Using PBEsol within GPAW, we calculated the density of states near the Fermi level, work function and surface energy of 13 films that contain silicon. The results are collected in the table.

```
crystal          crystal structure    film  DOS within 0.2 eV of the Fermi level (states/eV per atom)  work function (eV)  surface energy (J/m²)
CoPtSi4(101)                P4/mmm   6.4 Å                                                      0.209               4.875                    1.2
SiGeC(11-20)                  P3m1   6.6 Å                                                      0.210               4.546                    1.2
Si2GeC(11-20)                  R3m   5.1 Å                                                      0.312               4.873                    0.8
Ba2SrSi6(010)                 C2/m   8.0 Å                                                      0.323               3.336                    0.6
BaSi2(11-20)                P6/mmm  10.2 Å                                                      0.331               3.132                    0.5
NiIrSi4(11-20)                R-3m   3.9 Å                                                      0.437               4.777                    1.5
WMoSi4(110)                 P4/mmm   9.0 Å                                                      0.452               4.376                    2.5
Co2NiSi6(100)               I4/mmm   3.8 Å                                                      0.510               4.808                    1.8
AlCo2Si2(11-20)              P-3m1   7.8 Å                                                      0.548               4.923                    1.9
HfSi2(100)                    Fddd   6.3 Å                                                      0.561               3.897                    2.3
HfSi(001)                     Pnma   7.8 Å                                                      0.791               4.095                    2.6
Ta2NbSi6(001)                 C222   6.6 Å                                                      0.846               4.269                    2.6
ZrTiSiGe(010)               P2_1/m   3.7 Å                                                      1.132               3.985                    1.9
```

A higher density of states near the Fermi level is, for the most part, accompanied by a higher surface energy. A counterexample is given by BaSi2(11-20) and CoPtSi4(101). With a density of states near the Fermi level of 0.331 states/eV per atom, BaSi2(11-20) exceeds CoPtSi4(101) (0.209 states/eV per atom) in this respect, but its surface energy, 0.5 J/m², is lower than the 1.2 J/m² found for CoPtSi4(101). Likewise, ZrTiSiGe(010) does not follow the trend when compared with WMoSi4(110): its density of states near the Fermi level is higher (1.132 states/eV per atom against 0.452 states/eV per atom), whereas its surface energy, at 1.9 J/m², is lower than the 2.5 J/m² of WMoSi4(110).